# Antimony-doped crystals that contain germanium: distance to the site's neighbours and substitution energy

Listed below are 18 antimony-doped crystals that contain germanium with their distance to the site's neighbours and substitution energy, each worked out in GPAW with PBE.

```json
[
  {"crystal": "Ge2SnTe2Se", "crystal structure": "P3m1", "defect": "Sb-doped, cell of 24 atoms", "mean distance to neighbours (Å)": 2.958, "substitution energy (eV)": 0.7},
  {"crystal": "SiGe2Sn3", "crystal structure": "P3m1", "defect": "Sb-doped, cell of 24 atoms", "mean distance to neighbours (Å)": 2.837, "substitution energy (eV)": 0.1},
  {"crystal": "Ge4Se3S", "crystal structure": "–", "defect": "Sb-doped, sheet, cell of 32 atoms", "mean distance to neighbours (Å)": 2.816, "substitution energy (eV)": 1.6},
  {"crystal": "GeSe", "crystal structure": "–", "defect": "Sb-doped, sheet, cell of 36 atoms", "mean distance to neighbours (Å)": 2.798, "substitution energy (eV)": 1.5},
  {"crystal": "GeSn", "crystal structure": "P3m1", "defect": "Sb-doped, cell of 24 atoms", "mean distance to neighbours (Å)": 2.779, "substitution energy (eV)": 0.1},
  {"crystal": "YAl2Ge2", "crystal structure": "P-3m1", "defect": "Sb-doped, cell of 30 atoms", "mean distance to neighbours (Å)": 2.744, "substitution energy (eV)": 0.6},
  {"crystal": "Ge7Sn", "crystal structure": "Pmm2", "defect": "Sb-doped, cell of 32 atoms", "mean distance to neighbours (Å)": 2.695, "substitution energy (eV)": 0.5},
  {"crystal": "Si4Ge3C", "crystal structure": "Amm2", "defect": "Sb-doped, cell of 32 atoms", "mean distance to neighbours (Å)": 2.689, "substitution energy (eV)": -0.4},
  {"crystal": "Ge4Sn", "crystal structure": "R3m", "defect": "Sb-doped, cell of 30 atoms", "mean distance to neighbours (Å)": 2.687, "substitution energy (eV)": 0.4},
  {"crystal": "Si5Ge7", "crystal structure": "P3m1", "defect": "Sb-doped, cell of 36 atoms", "mean distance to neighbours (Å)": 2.652, "substitution energy (eV)": 0.8},
  {"crystal": "Si5Ge6Pb", "crystal structure": "P3m1", "defect": "Sb-doped, cell of 36 atoms", "mean distance to neighbours (Å)": 2.630, "substitution energy (eV)": 0.8},
  {"crystal": "Si5Ge3", "crystal structure": "R3m", "defect": "Sb-doped, cell of 32 atoms", "mean distance to neighbours (Å)": 2.607, "substitution energy (eV)": 1.0},
  {"crystal": "SiGe", "crystal structure": "wurtzite", "defect": "Sb-doped, cell of 36 atoms", "mean distance to neighbours (Å)": 2.604, "substitution energy (eV)": 1.0},
  {"crystal": "Si7Ge3", "crystal structure": "Cm", "defect": "Sb-doped, cell of 30 atoms", "mean distance to neighbours (Å)": 2.603, "substitution energy (eV)": 0.9},
  {"crystal": "Si5Ge", "crystal structure": "P3m1", "defect": "Sb-doped, cell of 36 atoms", "mean distance to neighbours (Å)": 2.586, "substitution energy (eV)": 1.1},
  {"crystal": "Ti4GeC3", "crystal structure": "P-43m", "defect": "Sb-doped, cell of 32 atoms", "mean distance to neighbours (Å)": 2.577, "substitution energy (eV)": -0.1},
  {"crystal": "SnGeSiC", "crystal structure": "R3m", "defect": "Sb-doped, cell of 32 atoms", "mean distance to neighbours (Å)": 2.553, "substitution energy (eV)": 0.6},
  {"crystal": "Si2GeC", "crystal structure": "Pmm2", "defect": "Sb-doped, cell of 32 atoms", "mean distance to neighbours (Å)": 2.525, "substitution energy (eV)": 1.4}
]
```

No crystal here goes above the substitution energy of Sb-doped Ge4Se3S, which is 1.6 eV, or below that of Sb-doped Si4Ge3C, which is -0.4 eV. The distance to the site's neighbours does not follow the substitution energy in any obvious way across this set of crystals. The 3 crystals that contain selenium have a mean substitution energy of 1.3 eV. The others average 0.6 eV. The defects are neutral, and their energies are given for atoms exchanged with the pure elements.